# Calculated maximum atomic spin moment, maximum shift of a host atom and gap between filled and empty levels across point defects in crystals that contain scandium

We computed maximum atomic spin moment, maximum shift of a host atom and gap between filled and empty levels with PBEsol in the unnamed plane-wave code for 6 point defects in crystals that contain scandium, and the table gives the results.

| crystal | crystal structure | defect | max. spin moment of an atom (μB) | max. shift of a host atom (Å) | gap between filled and empty levels (eV) |
|---|---|---|---|---|---|
| ScInSi2O7 | C2 | In interstitial, cell of 34 atoms | 0.1 | 0.7 | 0.17 |
| ScInN2 | Cm | N vacancy (site 3 of 6), cell of 35 atoms | 0.1 | 0.2 | 0.07 |
| LuScSi2O7 | C2 | Lu interstitial, cell of 34 atoms | 0.1 | 0.9 | 0.06 |
| Sc2GaIn2N5 | Cm | N vacancy (site 2 of 5), cell of 29 atoms | 0.0 | 0.1 | 0.00 |
| ScGa2InO6 | R3 | In vacancy, cell of 39 atoms | 0.4 | 0.2 | 0.00 |
| ScTaO4 | P2/c | Ta-on-Sc antisite, cell of 24 atoms | 0.4 | 0.1 | 0.00 |

The maximum shift of a host atom and the gap between filled and empty levels move in the same direction for most of these crystals, with a larger maximum shift of a host atom generally meaning a larger gap between filled and empty levels. The tendency does not hold for the Lu interstitial in LuScSi2O7 compared with the In interstitial in ScInSi2O7. Although the maximum shift of a host atom of the Lu interstitial in LuScSi2O7 is larger, at 0.9 Å against 0.7 Å, its gap between filled and empty levels of 0.06 eV is smaller than the 0.17 eV of the In interstitial in ScInSi2O7.